# Results for point defects in crystals that contain silver: maximum atomic spin moment and gap between filled and empty levels

Calculations with SCAN+rVV10 in VASP 6.6.1 give the maximum atomic spin moment and gap between filled and empty levels of 8 point defects in crystals that contain silver, collected in the table. Before the calculations, each crystal structure was relaxed with r2SCAN.

| crystal | crystal structure | defect | max. spin moment of an atom (μB) | gap between filled and empty levels (eV) |
|---|---|---|---|---|
| CdAg2SiS4 | Pmn2_1 | Ga-doped, cell of 32 atoms | 0.30 | 0.05 |
| Ag3SeNO3 | R3c | Sn-doped, cell of 32 atoms | 0.21 | 0.00 |
| AgBC4N4 | P-43m | Se-doped, cell of 40 atoms | 0.46 | 0.00 |
| ZnAg2SiTe4 | I-4 | I-doped, cell of 40 atoms | 0.20 | 0.30 |
| Mg2AlAgTe4 | I-42m | Ti-doped, cell of 40 atoms | 0.96 | 0.79 |
| Ag2SO3 | P2_1/c | Bi-doped, cell of 48 atoms | 0.15 | 0.11 |
| InAgO2 | R-3m | Zn-doped, cell of 28 atoms | 0.09 | 0.00 |
| AlAgTe2 | I-42d | As-doped, cell of 32 atoms | 0.18 | 0.02 |

The 3 crystals that contain tellurium have a mean gap between filled and empty levels of 0.37 eV, the others one of 0.03 eV. No consistent trend connects the gap between filled and empty levels with the maximum atomic spin moment here.